The table lists the basal-plane Drude plasma energy, basal-plane product of resistivity and mean free path, maximum zone-centre phonon frequency without LO shift and formation energy of 15 crystals that contain molybdenum, calculated with PBEsol in the unnamed code.

```
crystal            basal-plane Drude plasma energy (eV)  basal-plane product of resistivity and mean free path (×10⁻¹⁶ Ω m²)  max. phonon at Γ, no LO shift (cm⁻¹)  formation energy (eV/atom)
NbVMo2 (P4/mmm)                                     8.0                                                                6.232                                283.57                      -0.089
NbMo2 (P4/mmm)                                      7.9                                                                7.073                                260.85                      -0.104
TaMo2 (P4/mmm)                                      7.5                                                                7.508                                258.41                      -0.155
Ti2NiMo (P4/mmm)                                    4.8                                                                7.809                                308.97                      -0.287
Mo2AlC (P-6m2)                                      5.1                                                                8.480                                663.65                      -0.123
NbAlRhMo (P4mm)                                     4.6                                                                8.576                                331.52                      -0.354
TiCu2Mo (P4mm)                                      3.6                                                                9.570                                244.87                       0.093
Ti2GaMo (P4/mmm)                                    4.6                                                               10.342                                295.81                      -0.419
Ti3Rh2Mo (P4/mmm)                                   4.0                                                               11.000                                306.32                      -0.614
TiMoC (I4_1md)                                      3.3                                                               12.239                                712.81                      -0.452
Mo2SbP (P-6m2)                                      4.6                                                               12.855                                408.71                      -0.253
NbMo2CN2 (P-6m2)                                    4.3                                                               13.002                                683.77                      -0.741
MoGeC2 (R3m)                                        3.6                                                               15.178                                661.45                       0.597
AlMoC2 (P-6m2)                                      5.1                                                               16.091                                693.42                       0.201
TiMoSi (I4_1md)                                     3.0                                                               17.377                                412.38                       0.136
```

The basal-plane Drude plasma energy and the basal-plane product of resistivity and mean free path tend to change in opposite directions: crystals with a higher basal-plane Drude plasma energy mostly have a smaller basal-plane product of resistivity and mean free path. One exception is AlMoC2. Its basal-plane Drude plasma energy is higher than that of TiCu2Mo (5.1 eV against 3.6 eV), but its basal-plane product of resistivity and mean free path, 16.091 ×10⁻¹⁶ Ω m², is larger than that of TiCu2Mo, 9.570 ×10⁻¹⁶ Ω m². TiMoSi has the largest basal-plane product of resistivity and mean free path (17.377 ×10⁻¹⁶ Ω m²) and NbVMo2 the smallest (6.232 ×10⁻¹⁶ Ω m²).